Let's start with the table. It holds the longitudinal speed of sound and elastic constant C44 of 7 crystals of four elements, all computed with SevenNet-0 in SevenNet.

| crystal | longitudinal speed of sound (km/s) | C44 (GPa) |
|---|---|---|
| SrY2B2O7 (R32) | 5.2 | 7.13 |
| SrCaCo8Sn4 (I422) | 3.8 | 14.98 |
| Co2Ni2RuSi10 (I4mm) | 5.9 | 25.73 |
| Ti2MnCdO6 (R3) | 6.4 | 32.81 |
| LaNbSi2O8 (I-4m2) | 7.1 | 39.62 |
| Hf2VCN2 (P-3m1) | 5.8 | 65.08 |
| ZrHfCN (P4/mmm) | 6.5 | 107.38 |

If you sort by elastic constant C44, the longitudinal speed of sound tends to climb along with it. It is a tendency, not a strict rule. One pair that breaks the pattern is Hf2VCN2 and Ti2MnCdO6. The elastic constant C44 of Hf2VCN2 is 65.08 GPa and that of Ti2MnCdO6 is 32.81 GPa, yet the longitudinal speed of sound of Hf2VCN2, 5.8 km/s, is lower than the 6.4 km/s of Ti2MnCdO6. The longitudinal speed of sound is highest for LaNbSi2O8 (7.1 km/s) and lowest for SrCaCo8Sn4 (3.8 km/s).